Using VASP with PBE+U, we calculated the band gap on the k-point mesh and volume per atom of 9 crystals that contain calcium, and the results are collected in the table. Gaps under 0.1 eV are given as zero. Only the formula is needed for the mean atomic mass, so it is not a result of the calculations.

\begin{tabular}{lrrrr}
\hline
crystal & structure & gap on the k-point mesh (eV) & mean atomic mass (u) & volume per atom (Å³) \\
\hline
Ca2Ta3Ni2O10 & Fmm2 & 0.0 & 53.0 & 12.6 \\
CaAl2Fe2O7 & R-3c & 3.5 & 26.5 & 16.8 \\
CaVO3 & Pnma & 0.9 & 27.8 & 11.2 \\
Ca3NdMn2O8 & P4mm & 0.0 & 35.9 & 12.6 \\
Ca4GdAu2 & P-1 & 0.0 & 101.6 & 31.5 \\
Ca2Li5Eu2As5 & Cmcm & 0.0 & 56.7 & 22.0 \\
CaMnInF7 & C2/c & 2.5 & 34.3 & 15.4 \\
CaV4Fe3O12 & C2/m & 0.8 & 30.2 & 10.5 \\
CaNi2SiO6 & Cc & 0.6 & 28.2 & 11.4 \\
\hline
\end{tabular}

Across the table, band gap on the k-point mesh mostly falls as mean atomic mass increases, so a higher mean atomic mass tends to mean a smaller band gap on the k-point mesh. Consider CaMnInF7 and CaNi2SiO6. Although the mean atomic mass of CaMnInF7 is higher (34.3 u against 28.2 u), its band gap on the k-point mesh is larger: 2.5 eV against 0.6 eV.